Transverse speed of sound, longitudinal speed of sound, maximum zone-centre phonon frequency without LO shift and density across a set of crystals of three elements

In the following table, 17 crystals of three elements are compared by their transverse speed of sound, longitudinal speed of sound, maximum zone-centre phonon frequency without LO shift and density. These values come from calculations with PET-OMat-S in UPET.

| crystal | structure | transverse speed of sound (km/s) | longitudinal speed of sound (km/s) | max. phonon at Γ, no LO shift (cm⁻¹) | density (g/cm³) |
|---|---|---|---|---|---|
| Ti6SeS5 | P-6m2 | 4.49 | 7.394 | 374 | 4.80 |
| FeCoB2 | Pmn2_1 | 4.41 | 8.003 | 731 | 7.20 |
| ZrNbN2 | P-3m1 | 4.07 | 7.451 | 445 | 7.41 |
| TaAl6W | Cmmm | 3.42 | 5.859 | 398 | 7.02 |
| Ta2VO6 | Cmmm | 3.27 | 6.128 | 810 | 7.84 |
| Fe4CoNi5 | P4/mmm | 3.16 | 5.790 | 283 | 8.60 |
| Ta3SiGe5 | C2 | 3.00 | 5.154 | 343 | 10.66 |
| CoPdB2 | I-4m2 | 2.96 | 6.280 | 711 | 8.42 |
| Mn5Co4Pt | P4/mmm | 2.92 | 5.677 | 302 | 9.49 |
| MnNi6Pt | Fm-3m | 2.92 | 5.480 | 282 | 10.64 |
| NbPdSi2 | Pmma | 2.83 | 5.473 | 392 | 6.93 |
| CrFeN2 | P-4m2 | 2.79 | 6.726 | 551 | 5.69 |
| LiGaSe2 | I-42d | 2.14 | 3.855 | 333 | 4.05 |
| In2NiCu | C2/m | 2.12 | 4.107 | 228 | 8.03 |
| InCu2Au | P4/mmm | 1.60 | 3.579 | 178 | 11.53 |
| CuSbS2 | R-3m | 1.27 | 3.937 | 245 | 5.45 |
| Ac2ZnHg | Heusler | 1.26 | 2.533 | 81 | 9.42 |

On the whole, the transverse speed of sound tends to be higher where the longitudinal speed of sound is higher. CrFeN2 and Ta3SiGe5 go against this tendency. CrFeN2 has the higher longitudinal speed of sound of the two (6.726 km/s against 5.154 km/s), but its transverse speed of sound (2.79 km/s) is lower than that of Ta3SiGe5 (3.00 km/s). For the crystals that contain copper, 3 in total, the mean transverse speed of sound is 1.66 km/s. For the rest it is 3.12 km/s. The transverse speed of sound ranges from 1.26 km/s for Ac2ZnHg up to 4.49 km/s for Ti6SeS5.